**Computed band gaps of selected crystals that contain copper**

For 10 crystals that contain copper, the table lists band gaps as calculated at the PBE+D4 level in CP2K. Structural relaxation was done separately, with PBE, before these runs. The mean atomic mass is not a calculated result but follows directly from the formula.

| crystal | structure | mean atomic mass (u) | band gap (eV) |
|---|---|---|---|
| Na2CuF4 | P2_1/c | 27 | 2.21 |
| AlCu | Pmmn | 45 | 0.00 |
| AlCu | C2/m | 45 | 0.00 |
| InCu7O4 | C2/m | 52 | 0.47 |
| InCuO2 | P4mm | 53 | 0.00 |
| Cu7AuO4 | C2/m | 59 | 0.28 |
| GaCuAsCl | Cc | 61 | 0.29 |
| GaCuSeS | Cc | 61 | 0.28 |
| BaGaCuP2 | I-4m2 | 67 | 0.00 |
| GaCuAsBr | R3m | 72 | 0.24 |

I see no clear relation between mean atomic mass and band gap in this table.

Band gaps calculated with PBE+D4 are usually smaller than measured ones. Some of these crystals exist only on paper, and calculations of this kind do not show which of them can be made.